ABINIT 10.8.3 calculations at the PBEsol level supplied the degree of spin polarisation near the Fermi level and Fermi velocity of the 6 crystals that contain oxygen collected here. The mean atomic mass is not a calculated result. It follows directly from the chemical formula.

| crystal | structure | degree of spin polarisation (%) | mean atomic mass (u) | mean Fermi velocity (×10⁵ m/s) |
|---|---|---|---|---|
| CaFeO2 | P4/mmm | 56 | 31.98 | 3.794 |
| CaCoO2 | P4/mmm | 73 | 32.75 | 2.820 |
| ZnCuO2 | R-3m | 83 | 40.23 | 2.355 |
| FeO | rock salt | 99 | 35.92 | 3.259 |
| MgCuO2 | R-3m | 100 | 29.96 | 1.333 |
| LiNiO2 | R-3m | 100 | 24.41 | 1.640 |

As a rule, though not without exceptions, the degree of spin polarisation near the Fermi level is lower where the Fermi velocity is higher. FeO and CaCoO2 do not fit the pattern. The Fermi velocity of FeO, 3.259 ×10⁵ m/s, is higher than that of CaCoO2, 2.820 ×10⁵ m/s, but its degree of spin polarisation near the Fermi level is higher: 99 % versus 73 %.